# Density of states near the Fermi level and Fermi velocity of crystals of two elements

This table brings together 11 crystals of two elements and their density of states near the Fermi level and Fermi velocity. The numbers come from PBE+rVV10L calculations run in VASP. The atomic positions and cell shapes were relaxed in advance, using PBE. Unlike the other columns, the mean atomic mass needs no calculation: it comes straight from the formula.

\begin{tabular}{lrrr}
\hline
crystal & DOS within 0.2 eV of the Fermi level (states/eV per atom) & mean atomic mass (u) & mean Fermi velocity (×10⁵ m/s) \\
\hline
MgAl (R-3m) & 0.4 & 25.64 & 12.04 \\
TiN (rock salt) & 0.4 & 30.94 & 7.01 \\
AlFe (CsCl type) & 1.1 & 41.41 & 3.04 \\
MoN (NiAs type) & 0.5 & 54.98 & 6.87 \\
MoN (WC type) & 0.6 & 54.98 & 6.17 \\
FeCo (CsCl type) & 0.7 & 57.39 & 3.89 \\
ScSb (rock salt) & 0.2 & 83.36 & 6.61 \\
CrSb (NiAs type) & 0.6 & 86.88 & 4.63 \\
WMo (R-3m) & 0.8 & 139.90 & 6.59 \\
WMo (P2\_1/m) & 0.5 & 139.90 & 7.17 \\
InAu (P4/mmm) & 0.3 & 155.89 & 11.57 \\
\hline
\end{tabular}

- The density of states near the Fermi level ranges from 0.2 states/eV per atom for ScSb up to 1.1 states/eV per atom for AlFe.
- As a rule of thumb, the Fermi velocity tends to be lower where the density of states near the Fermi level is higher. There are exceptions.
- Not all crystals follow this pattern. The density of states near the Fermi level is higher for WMo (P2_1/m) (0.5 states/eV per atom) than for ScSb (0.2 states/eV per atom), whereas the Fermi velocity of WMo (P2_1/m) (7.17 ×10⁵ m/s) is higher than that of ScSb (6.61 ×10⁵ m/s).